We take 12 crystals of space group P6_3/mcm and compare their formation energy, mean nearest-neighbour distance and density, calculated with SevenNet-0 using SevenNet 0.13.0. The formula alone gives the mean atomic mass. It does not depend on the calculations.

| crystal | formation energy (eV/atom) | mean atomic mass (u) | mean nearest-neighbour distance (Å) | density (g/cm³) |
|---|---|---|---|---|
| Ta5N6 | -1.178 | 89.89 | 2.155 | 13.3 |
| Ta5C6 | -0.283 | 88.80 | 2.201 | 12.2 |
| Ta5As6 | -0.424 | 123.12 | 2.612 | 11.3 |
| Ta5P6 | -0.815 | 99.14 | 2.480 | 9.8 |
| La5Bi3 | -0.823 | 165.19 | 3.315 | 7.9 |
| La5Sb3 | -0.982 | 132.48 | 3.261 | 6.7 |
| La5Sn3 | -0.719 | 131.33 | 3.304 | 6.3 |
| Y5Sn3 | -0.776 | 100.08 | 3.125 | 5.8 |
| Y5Ge3 | -0.848 | 82.80 | 2.967 | 5.4 |
| Y5Si3 | -0.736 | 66.10 | 2.951 | 4.4 |
| Ba3N | -0.393 | 106.50 | 2.759 | 3.7 |
| Ba3P | -0.631 | 110.74 | 3.184 | 3.0 |

The mean nearest-neighbour distance spans from Ta5N6, at 2.155 Å, to La5Bi3, at 3.315 Å. A larger mean nearest-neighbour distance usually comes with a higher mean atomic mass here, with some exceptions.

Y5Sn3 breaks this: its mean nearest-neighbour distance is larger than that of Ta5As6, 3.125 Å against 2.612 Å, yet its mean atomic mass is lower, 100.08 u against 123.12 u. Ta5N6 2.155 Å, Ta5P6 2.480 Å, Ta5As6 2.612 Å: going down the group, the mean nearest-neighbour distance rises at every step.